This table summarises the Fermi velocity, density and lattice parameter a of 9 crystals of the NiAs type. Each value comes from an optB88-vdW calculation run in VASP.

<table>
<tr><th>crystal</th><th>mean Fermi velocity (×10⁵ m/s)</th><th>density (g/cm³)</th><th>a (Å)</th></tr>
<tr><td>MnAs</td><td>3.51</td><td>6.8</td><td>3.64</td></tr>
<tr><td>NiTe</td><td>4.73</td><td>8.2</td><td>4.04</td></tr>
<tr><td>NiBi</td><td>6.10</td><td>11.2</td><td>4.18</td></tr>
<tr><td>NiSb</td><td>6.29</td><td>8.4</td><td>3.97</td></tr>
<tr><td>InAs</td><td>7.35</td><td>6.5</td><td>4.02</td></tr>
<tr><td>PtSb</td><td>7.92</td><td>12.1</td><td>4.24</td></tr>
<tr><td>PdSb</td><td>8.14</td><td>8.9</td><td>4.15</td></tr>
<tr><td>PtSn</td><td>9.01</td><td>12.5</td><td>4.18</td></tr>
<tr><td>SiGe</td><td>11.56</td><td>4.5</td><td>3.80</td></tr>
</table>

In terms of lattice parameter a, the extremes are PtSb (4.24 Å) and MnAs (3.64 Å). Crystals with a larger lattice parameter a generally have a higher density as well, although the trend is not without exceptions. NiTe and NiSb go against this tendency. NiTe has the larger lattice parameter a (4.04 Å against 3.97 Å), yet its density is lower (8.2 g/cm³ against 8.4 g/cm³). A steady rise in the lattice parameter a is seen when a single element is taken down its group: NiSb 3.97 Å, PdSb 4.15 Å, PtSb 4.24 Å.